Calculations with CHGNet 0.3.0 in the chgnet package supply the density and mean nearest-neighbour distance of 11 crystals of space group I4/mmm, and these values make up the table below.

```json
[
  {"crystal": "In2CdF4", "density (g/cm³)": 5.143, "mean nearest-neighbour distance (Å)": 2.24},
  {"crystal": "YNi2B2C", "density (g/cm³)": 6.114, "mean nearest-neighbour distance (Å)": 1.86},
  {"crystal": "CrN", "density (g/cm³)": 6.087, "mean nearest-neighbour distance (Å)": 2.07},
  {"crystal": "SrNi2Ge2", "density (g/cm³)": 6.543, "mean nearest-neighbour distance (Å)": 2.57},
  {"crystal": "NiCu2", "density (g/cm³)": 9.021, "mean nearest-neighbour distance (Å)": 2.51},
  {"crystal": "FeN", "density (g/cm³)": 6.879, "mean nearest-neighbour distance (Å)": 2.04},
  {"crystal": "Nb4N3", "density (g/cm³)": 8.048, "mean nearest-neighbour distance (Å)": 2.19},
  {"crystal": "Ca2Cu6P5", "density (g/cm³)": 5.180, "mean nearest-neighbour distance (Å)": 2.44},
  {"crystal": "LaMn2Si2", "density (g/cm³)": 5.955, "mean nearest-neighbour distance (Å)": 2.54},
  {"crystal": "Cu2Ir", "density (g/cm³)": 13.540, "mean nearest-neighbour distance (Å)": 2.61},
  {"crystal": "TiAl3", "density (g/cm³)": 3.350, "mean nearest-neighbour distance (Å)": 2.72}
]
```

No consistent connection between the density and the mean nearest-neighbour distance can be discerned in these data.